**Calculated Debye temperature and lattice parameter a of crystals of space group R3 that contain oxygen**

We calculated the Debye temperature and lattice parameter a of 16 crystals of space group R3 that contain oxygen. The method was SevenNet-l3i5+D3(BJ), and the program was SevenNet 0.13.0. The results are in the table. The mean atomic mass came from the formula alone, not from the calculations.

| crystal | elastic Debye temperature (K) | a (Å) | mean atomic mass (u) |
|---|---|---|---|
| Sc3SbO6 | 487.44 | 5.5074 | 35.26 |
| AlGaBi2O6 | 409.29 | 5.4490 | 61.07 |
| ScAl2InO6 | 665.04 | 5.1303 | 30.97 |
| ZnCdGe2O6 | 547.46 | 5.1952 | 41.90 |
| MgTi2NiO6 | 621.54 | 5.0593 | 27.47 |
| KLiNbSbO6 | 568.47 | 5.4900 | 35.67 |
| HfZn2SnO6 | 453.15 | 5.3158 | 52.40 |
| AlIn3O6 | 490.74 | 5.3625 | 46.74 |
| Y2AlGa3In2O12 | 497.88 | 5.3635 | 41.78 |
| ScAlGa2O6 | 646.18 | 5.0601 | 30.74 |
| HfZn2GeO6 | 510.72 | 5.1803 | 47.79 |
| Sc2GaInO6 | 534.11 | 5.3176 | 37.04 |
| La5ScO9 | 289.02 | 6.6610 | 58.90 |
| HfZn2PbO6 | 377.09 | 5.3904 | 61.24 |
| Ga3SbO6 | 460.41 | 5.2671 | 42.69 |
| HfZn2SiO6 | 569.79 | 5.0902 | 43.33 |

Debye temperature and mean atomic mass tended to move in opposite directions. A higher Debye temperature usually came with a lower mean atomic mass. HfZn2SiO6 went against this. Its Debye temperature was higher than that of Sc3SbO6 (569.79 K against 487.44 K). Yet its mean atomic mass was higher: 43.33 u against 35.26 u. The Debye temperature ranged from 289.02 K for La5ScO9 to 665.04 K for ScAl2InO6.